Listed here are 13 crystals that contain boron together with their minimum optical phonon frequency, bulk modulus and mean nearest-neighbour distance, each obtained from an r2SCAN calculation in GPAW.

```
crystal	structure	min. optical phonon at Γ (cm⁻¹)	bulk modulus (GPa)	mean nearest-neighbour distance (Å)
AlB3Sb4	Amm2	49	83.62	2.3322
AlB3As4	Amm2	90	112.63	2.1321
YB6	Pm-3m	116	180.00	1.8227
SrB6	Pm-3m	172	153.31	1.9019
CeB6	Pm-3m	183	177.34	1.8351
LaB6	Pm-3m	193	180.78	1.8598
BaB6	Pm-3m	196	149.99	1.9540
MoB2	P6_3/mmc	203	289.44	1.9465
BP	wurtzite	224	170.08	1.9596
TaB2	P6/mmm	408	311.48	2.0016
ScB2	P6/mmm	420	193.02	2.0533
NbB2	P6/mmm	425	298.00	2.0078
VB2	P6/mmm	465	287.52	1.9159
```

The bulk modulus ranges from 83.62 GPa for AlB3Sb4 to 311.48 GPa for TaB2. As a rule, though with exceptions, a crystal whose bulk modulus is higher also has a higher minimum optical phonon frequency. Compare YB6 with BaB6. The former has the higher bulk modulus, 180.00 GPa against 149.99 GPa, but its minimum optical phonon frequency is lower, 116 cm⁻¹ against 196 cm⁻¹. A similar exception holds for LaB6 compared with BP: with 180.78 GPa against 170.08 GPa, LaB6 has the higher bulk modulus, but its minimum optical phonon frequency is lower, at 193 cm⁻¹ as opposed to 224 cm⁻¹ for BP. In the sequence VB2 287.52 GPa, NbB2 298.00 GPa, TaB2 311.48 GPa, only one element changes, descending its group, and the bulk modulus goes up each time.